### Computed electron affinity, minimum direct gap and ionisation energy across films with (11-20) faces that contain tin

Calculations with LDA in VASP give the electron affinity, minimum direct gap and ionisation energy of 10 films with (11-20) faces that contain tin, collected in the table below.

```
crystal            crystal structure             film  electron affinity (eV)  minimum direct gap (eV)  ionisation energy (eV)
Ge3Sn(11-20)                     R3m  8.3 Å, H-capped                   3.885                      1.0                   4.569
GeSn(11-20)                     R-3m  8.5 Å, H-capped                   4.106                      0.5                   4.593
Si2Ge3Sn(11-20)                 P3m1  6.0 Å, H-capped                   3.412                      1.4                   4.802
Ge2SnTe2Se(11-20)               P3m1            8.3 Å                   4.309                      0.6                   4.840
SnC(11-20)                  wurtzite  7.1 Å, H-capped                   2.281                      2.7                   4.916
BeSnAs2(11-20)                   R3m            7.9 Å                   4.812                      0.5                   5.069
SiGeSn2(11-20)                   R3m  4.2 Å, H-capped                   3.470                      1.8                   5.109
MgSnN2(11-20)                    R3m            8.4 Å                   5.067                      0.2                   5.230
MgSnSeS(11-20)                   R3m            3.9 Å                   3.218                      2.4                   5.416
MgSnO3(11-20)                    R-3            7.9 Å                   5.691                      1.4                   7.079
```

As a rule, the electron affinity falls as the minimum direct gap rises in this table. MgSnO3(11-20) and GeSn(11-20) go against this tendency. MgSnO3(11-20) has the larger minimum direct gap (1.4 eV against 0.5 eV), yet its electron affinity is larger than that of GeSn(11-20): 5.691 eV compared with 4.106 eV.